The table below lists the distance to the site's neighbours and change in volume per atom of 15 point defects in crystals that contain strontium, calculated with PBEsol in Quantum ESPRESSO.

| crystal | crystal structure | defect | mean distance to neighbours (Å) | change in volume (%) |
|---|---|---|---|---|
| SrWO4 | I4_1/a | Mo-doped, cell of 24 atoms | 1.78 | -0.06 |
| Sr2Cu3Br2O4 | I4/mmm | 25% N | 1.84 | 0.76 |
| Sr2VReO6 | Fm-3m | 16.7% N | 1.85 | -0.13 |
| Sr3ZrTi2O9 | P-3m1 | Nb-doped, cell of 45 atoms | 1.97 | 1.19 |
| BaNaSrClO6 | F-43m | Ca-doped, cell of 40 atoms | 2.24 | 1.54 |
| Ba3SrNb2O9 | P-3m1 | F-doped, cell of 30 atoms | 2.28 | -0.56 |
| SrCuP | P6_3/mmc | 12.5% Ni | 2.28 | -0.53 |
| SrCdF4 | R-3m | Ag-doped, cell of 24 atoms | 2.41 | -0.91 |
| SrZrO3 | Pnma | 8.33% P | 2.52 | 7.16 |
| SrTiO3 | cubic perovskite | 14.3% La | 2.71 | 0.21 |
| Sr2TiNbO6 | I4/m | 12.5% Y | 2.71 | -0.84 |
| SrCd2As2 | P-3m1 | Sc-doped, +1.2% biaxial strain in the (0001) plane, cell of 30 atoms | 2.94 | -2.34 |
| SrIr2 | I4_1/amd | 25% La, −1% biaxial strain in the (001) plane | 3.19 | 0.08 |
| SrTl | P4/mmm | K-doped, +2.4% biaxial strain in the (001) plane, cell of 32 atoms | 3.76 | 0.32 |
| Sr | bcc | 3.12% Cs | 4.13 | 1.07 |

No clear trend connects the distance to the site's neighbours with the change in volume per atom for these crystals. At one end of the change in volume per atom range stands SrZrO3 with 8.33% P with 7.16 %. At the other end stands Sc-doped SrCd2As2 with -2.34 %.